The unnamed code was used to compute the net spin moment per atom and mean nearest-neighbour distance of 20 films with (0001) faces with PBE. The table collects the results.

```
crystal         crystal structure                     film  net moment per atom (μB)  mean nearest-neighbour distance (Å)
TiCoO3(0001)                  R-3                    9.3 Å                     0.600                                 1.90
Ni2O3(0001)                  R-3c                    8.8 Å                     0.396                                 1.87
Co5Ag2(0001)                    –  14 Å, Ag at the surface                     1.130                                 2.46
Co(0001)                      hcp                   18.1 Å                     1.605                                 2.45
CuPdRh(0001)                    –  14 Å, Cu at the surface                     0.276                                 2.65
Fe2Co5(0001)                    –  14 Å, Fe at the surface                     1.868                                 2.47
MnFe3Co(0001)                   –   8 Å, Mn at the surface                     2.704                                 2.42
NiPdRh(0001)                    –  14 Å, Ni at the surface                     0.646                                 2.61
Co3Mo(0001)              P6_3/mmc                    8.2 Å                     0.389                                 2.46
TiNiO3(0001)                  R-3                    9.2 Å                     0.400                                 1.87
Fe3Co2(0001)                    –   8 Å, Co at the surface                     2.310                                 2.37
Co5Ni2(0001)                    –  14 Å, Ni at the surface                     1.350                                 2.46
Fe3CoNi(0001)                   –   8 Å, Ni at the surface                     2.114                                 2.38
Fe2O3(0001)                  R-3c                    8.9 Å                     1.171                                 1.87
Co3W(0001)               P6_3/mmc                    8.2 Å                     0.332                                 2.45
Al3Co2(0001)                    –  12 Å, Co at the surface                     0.457                                 2.49
PdPtRh(0001)                    –  14 Å, Pt at the surface                     0.103                                 2.74
MgCuO3(0001)                  R-3                    9.1 Å                     0.200                                 1.93
Fe3CoPd(0001)                   –   8 Å, Pd at the surface                     2.068                                 2.44
Fe2Ni9Pt(0001)              P-3m1                   18.6 Å                     1.002                                 2.50
```

There is no obvious pattern between the mean nearest-neighbour distance and the net spin moment per atom in these data. At the top for net spin moment per atom stands MnFe3Co(0001), with 2.704 μB. At the bottom stands PdPtRh(0001), with 0.103 μB.